**Computed band gap and electron affinity of films that contain silicon**

We calculate the band gap and electron affinity of 9 films that contain silicon with HSE06, using VASP, and collect the results below. These calculations use structures previously relaxed with PBE.

```
crystal         crystal structure              film  band gap (eV)  electron affinity (eV)
SiGe(100)                    Pnma  16.3 Å, H-capped          1.151                   3.543
Si4GeSn(010)                 Imm2   6.1 Å, H-capped          1.804                   3.209
Mg6SiGe2(100)                Immm             4.5 Å          0.837                   3.102
Si2Sn(11-20)                 P3m1   8.3 Å, H-capped          1.822                   3.243
Si3Ge2Sn(100)                Imm2   8.1 Å, H-capped          1.567                   3.327
SiGe3(11-20)                 P3m1   8.0 Å, H-capped          2.056                   3.077
Si2GeSn(11-20)               P3m1   4.1 Å, H-capped          3.461                   2.441
SiGeO4(010)              P2_12_12             9.4 Å          4.917                   3.815
SiGeSn2(11-20)                R3m   8.7 Å, H-capped          1.515                   3.446
```

At 4.917 eV, the band gap of SiGeO4(010) is the largest in the set. Mg6SiGe2(100) has the smallest, 0.837 eV. The table shows no clear relation between the electron affinity and the band gap.